### A table of Drude plasma energy and mean nearest-neighbour distance for crystals of space group F-43m

In this example we look at 14 crystals of space group F-43m. For each of them the table gives the Drude plasma energy and mean nearest-neighbour distance, all calculated with r2SCAN using the unnamed plane-wave code.

```
crystal,Drude plasma energy (eV),mean nearest-neighbour distance (Å)
TaAgPtRu,2.86,2.7336
HfTaAl4,4.31,2.7305
TiNbRhMo,4.02,2.7300
NbRuMo2,5.10,2.7297
TaVRuW,3.24,2.6932
Li2ZnAl,7.25,2.6741
TiAlCuW,2.22,2.6695
TiVIrMo,2.86,2.6559
TiAlCuPt,1.88,2.6470
TiAlCuIr,3.91,2.6245
TiAlCuRh,3.90,2.6182
Cu4PdSn,6.08,2.5712
InCu4Pd,5.23,2.5650
ZrZnNi4,2.91,2.4973
```

Knowing the mean nearest-neighbour distance of a crystal in this table does not tell us much about its Drude plasma energy, since the two show no clear relation here. Looking only at the mean nearest-neighbour distance, we could hardly tell Li2ZnAl (2.6741 Å) from TiAlCuW (2.6695 Å). Their Drude plasma energy, on the other hand, is clearly different, with 7.25 eV and 2.22 eV. If we sort the table by mean nearest-neighbour distance, TaAgPtRu comes out on top with 2.7336 Å, and ZrZnNi4 sits at the bottom with 2.4973 Å.